### Crystals that contain tellurium: calculated volume per atom and maximum zone-centre phonon frequency without LO shift

This table holds the volume per atom and maximum zone-centre phonon frequency without LO shift that I calculated for 12 crystals that contain tellurium. The calculations were done with Stillinger-Weber in LAMMPS 22 Jul 2025.

```
crystal      structure  volume per atom (Å³)  max. phonon at Γ, no LO shift (cm⁻¹)
ZnHg3Te4          Amm2                32.283                                 253.8
Zn5HgTe6            Cm                29.201                                 275.1
Cd7HgTe8            Cm                33.944                                 202.0
Cd4Te2SeS           Pm                29.928                                 339.2
ZnHg2Te2Se        Imm2                29.834                                 292.5
Zn2CdTe2Se          Cm                28.052                                 306.2
Cd5Hg2Te6Se       Imm2                32.937                                 231.6
Zn2Hg2Te3S          Pm                28.266                                 392.6
Zn4TeS3             Cm                22.199                                 441.8
Zn5HgTe6            Pm                29.204                                 275.4
ZnHgTeS           Pmm2                26.436                                 418.9
Cd4Hg2Te5Se       P3m1                32.812                                 232.5
```

The largest volume per atom in the table belongs to Cd7HgTe8 (33.944 Å³), the smallest to Zn4TeS3 (22.199 Å³). Sorting by volume per atom shows a tendency: the crystals with a larger volume per atom mostly have a lower maximum zone-centre phonon frequency without LO shift. Cd4Te2SeS and Zn5HgTe6 (Cm) are an exception. Cd4Te2SeS has the larger volume per atom (29.928 Å³ against 29.201 Å³). Yet its maximum zone-centre phonon frequency without LO shift is higher, at 339.2 cm⁻¹ against 275.1 cm⁻¹.